## Computed Fermi velocity and net spin moment per atom across crystals of space group Cmmm

This table covers 11 crystals of space group Cmmm. Their Fermi velocity and net spin moment per atom come from LDA calculations run in FLEUR. The geometries used here were relaxed with PBE in an earlier step. The mean atomic mass comes from the chemical formula, not from the calculations.

| crystal | mean atomic mass (u) | mean Fermi velocity (×10⁵ m/s) | net moment per atom (μB) |
|---|---|---|---|
| Ni3Pd | 70.62 | 2.533 | 0.493 |
| AlCoCu2 | 53.25 | 2.726 | 0.303 |
| CoAg | 83.40 | 2.828 | 0.844 |
| Co2PtRh | 103.96 | 2.889 | 1.058 |
| Co2NiPt | 92.91 | 2.983 | 1.089 |
| Co2PdPt | 104.84 | 3.050 | 1.087 |
| FeRu | 78.46 | 3.413 | 1.488 |
| TaMn | 117.94 | 3.554 | 0.146 |
| NbMn | 73.92 | 3.568 | 0.188 |
| Fe2NiPt | 91.37 | 3.818 | 1.576 |
| MnW | 119.39 | 4.266 | 0.595 |

The net spin moment per atom and the Fermi velocity vary here without an evident connection. The 3 crystals that contain manganese have a mean net spin moment per atom of 0.310 μB, the others one of 0.992 μB. The largest net spin moment per atom in the table belongs to Fe2NiPt, at 1.576 μB, and the smallest to TaMn, at 0.146 μB.